The table gives calculated values for 16 crystals of space group P4/mmm that contain oxygen. It shows the minimum optical phonon frequency, elastic constant C12 and Poisson's ratio. We used PBE in the unnamed plane-wave code for all of them.

```
crystal     min. optical phonon at Γ (cm⁻¹)  C12 (GPa)  Poisson's ratio
LiTi2BiO6                           -226.67       99.6            0.317
LiGe2BiO6                           -226.33      102.9            0.273
MgHfAl2O6                           -219.88      108.0            0.259
HfAl2SnO6                           -217.64      146.7            0.249
SrHfAl2O6                           -212.72      137.7            0.224
CaHfAl2O6                           -209.04      122.2            0.227
HfTi2PbO6                           -201.36       80.6            0.407
LaZr2CuO6                           -147.30       64.7            0.367
LaHf2CuO6                           -137.00       65.5            0.354
ScPb2SbO6                           -133.98       93.4            0.267
CaSn2PbO6                           -131.53       83.9            0.269
BaSnSO2                             -114.03       84.7            0.233
La2YAl3O9                            -92.17      127.2            0.227
KLaZr2O6                             -86.31       68.0            0.273
KLaHf2O6                             -73.97       67.5            0.265
Ba2SrZr3O9                           -42.83       78.2            0.250
```

The elastic constant C12 and the Poisson's ratio tend to move in opposite directions. A crystal with a higher elastic constant C12 usually has a lower Poisson's ratio. The trend does not hold for LiGe2BiO6 and Ba2SrZr3O9. LiGe2BiO6 has an elastic constant C12 of 102.9 GPa and Ba2SrZr3O9 one of 78.2 GPa. Still, the Poisson's ratio of LiGe2BiO6 is higher: 0.273 against 0.250.

One more exception is LiTi2BiO6 compared with KLaHf2O6. Its elastic constant C12 is higher, 99.6 GPa against 67.5 GPa. Its Poisson's ratio is higher, 0.317 against 0.265. 5 crystals in the table contain aluminium. Their mean elastic constant C12 is 128.4 GPa. The other crystals have a mean elastic constant C12 of 80.8 GPa. In the series MgHfAl2O6 108.0 GPa, CaHfAl2O6 122.2 GPa, SrHfAl2O6 137.7 GPa, one element moves down its group. The elastic constant C12 goes up every time.

We write imaginary phonon frequencies as negative numbers in the table. Such a frequency means that the structure is not stable in this form.